The lattice parameter c, longitudinal speed of sound and formation energy of 7 crystals of space group C2 are collected here. Each value is the result of a calculation with PBE in GPAW.

```
crystal,c (Å),longitudinal speed of sound (km/s),formation energy (eV/atom)
Si2Te3S,6.200,2.740,-0.173
Si2TeS3,6.137,3.804,-0.458
Si2Se3S,5.842,3.475,-0.467
Si2SeS3,5.796,4.200,-0.570
Si2CO6,5.149,7.661,-2.046
TaNb3P4,4.728,6.752,-1.028
Ta3NbP4,4.726,6.078,-0.985
```

In most pairs of crystals, the one with the higher formation energy has the lower longitudinal speed of sound. Compare Si2TeS3 with Si2Se3S. With -0.458 eV/atom against -0.467 eV/atom, Si2TeS3 has the higher formation energy. Its longitudinal speed of sound, however, is higher, at 3.804 km/s against 3.475 km/s.

The longitudinal speed of sound ranges from 2.740 km/s for Si2Te3S to 7.661 km/s for Si2CO6. Taken as a group, the 4 crystals that contain sulfur have a mean longitudinal speed of sound of 3.555 km/s. The remaining crystals have a mean of 6.830 km/s.